Listed here are 19 crystals of four elements with their formation energy and volume per atom, as calculated with PBEsol in the unnamed plane-wave code. The mean atomic mass in the table is not a result of the calculations. It follows directly from the formula.

```
crystal              mean atomic mass (u)  formation energy (eV/atom)  volume per atom (Å³)
HfTi2SiO8 (Pm)                         36                       -3.05                10.238
Y2Sc5InN8 (P4/mmm)                     39                       -1.66                12.190
AlAgSiS4 (I-4)                         42                       -0.73                21.362
SnPbB2O6 (R-3)                         44                       -2.02                12.091
ZrTi2Mo2N5 (C2/m)                      45                       -1.29                10.102
SrMoTeO6 (P312)                        45                       -1.96                14.681
Ba2NbFeO6 (P4/mmm)                     52                       -2.59                13.023
Al2W2S5O3 (Imm2)                       52                       -1.27                14.909
TiTa2NbO8 (Cmmm)                       53                       -2.77                11.394
Y2ScAg3O6 (C2/m)                       54                       -2.30                15.237
Sr3Cu2PbO6 (C2)                        58                       -1.84                14.333
Cs2TaNbO6 (P4/mmm)                     64                       -2.43                13.737
Ba2TaSbO6 (P4/mmm)                     67                       -2.52                14.888
VW2Si3Ge3 (Cm)                         80                       -0.27                13.888
InAgPBr (P2/m)                         83                       -0.19                21.744
K3Ta2NbSe9 (P4/mmm)                    86                       -0.76                25.738
Zn2CdHgSe4 (R3m)                       95                       -0.50                25.331
NiAuPd4Sn2 (Pmmm)                     115                       -0.39                15.554
Ge3SnPb3C (Amm2)                      121                        0.62                27.145
```

Where one crystal has a larger volume per atom than another, its mean atomic mass is usually higher too. The mean atomic mass of AlAgSiS4 is lower than that of Cs2TaNbO6 (42 u against 64 u), even though AlAgSiS4 has the larger volume per atom (21.362 Å³ against 13.737 Å³). Al2W2S5O3 and VW2Si3Ge3 depart from the tendency as well. Although Al2W2S5O3 has the larger volume per atom of the two (14.909 Å³ versus 13.888 Å³), its mean atomic mass (52 u) is lower than that of VW2Si3Ge3 (80 u). AlAgSiS4 and InAgPBr have nearly the same volume per atom, 21.362 Å³ and 21.744 Å³, but clearly different mean atomic masses: 42 u and 83 u. Averaged over the 3 crystals that contain titanium, the volume per atom comes to 10.578 Å³, against 17.241 Å³ for the rest.